Point defects in crystals that contain nitrogen compared by distance to the site's neighbours, change in volume per atom and density of states near the Fermi level

Listed below are 7 point defects in crystals that contain nitrogen together with their distance to the site's neighbours, change in volume per atom and density of states near the Fermi level, as calculated in VASP at the PBEsol level.

| crystal | crystal structure | defect | mean distance to neighbours (Å) | change in volume (%) | DOS within 0.4 eV of the Fermi level (states/eV per atom) |
|---|---|---|---|---|---|
| TaNb3N4 | Fmm2 | 25% B | 2.247 | 3.88 | 0.51 |
| NbN | WC type | 12.5% Bi | 2.421 | 5.32 | 0.22 |
| Ta2W3C2N3 | P3m1 | 16.7% H | 2.143 | −0.34 | 0.21 |
| TaNb4N5 | Cm | 10% O | 2.234 | 0.19 | 0.16 |
| Ga6PN5 | P3m1 | O-doped, cell of 36 atoms | 2.061 | 1.14 | 0.11 |
| B2AsN | C2/m | 12.5% O, +3% biaxial strain in the (010) plane | 1.555 | 0.48 | 0.11 |
| Ta2NbN3 | P3 | Hf-doped, cell of 36 atoms | 2.082 | 0.35 | 0.09 |

As a general trend, a crystal with a higher density of states near the Fermi level tends to have a larger distance to the site's neighbours too. One case running against this is B2AsN with 12.5% O, whose density of states near the Fermi level (0.11 states/eV per atom) exceeds that of Hf-doped Ta2NbN3 (0.09 states/eV per atom) while its distance to the site's neighbours (1.555 Å) is smaller than that of Hf-doped Ta2NbN3 (2.082 Å). The distance to the site's neighbours ranges from 1.555 Å for B2AsN with 12.5% O up to 2.421 Å for NbN with 12.5% Bi. The mean distance to the site's neighbours is 2.246 Å among the 4 crystals that contain niobium and 1.920 Å among those that do not.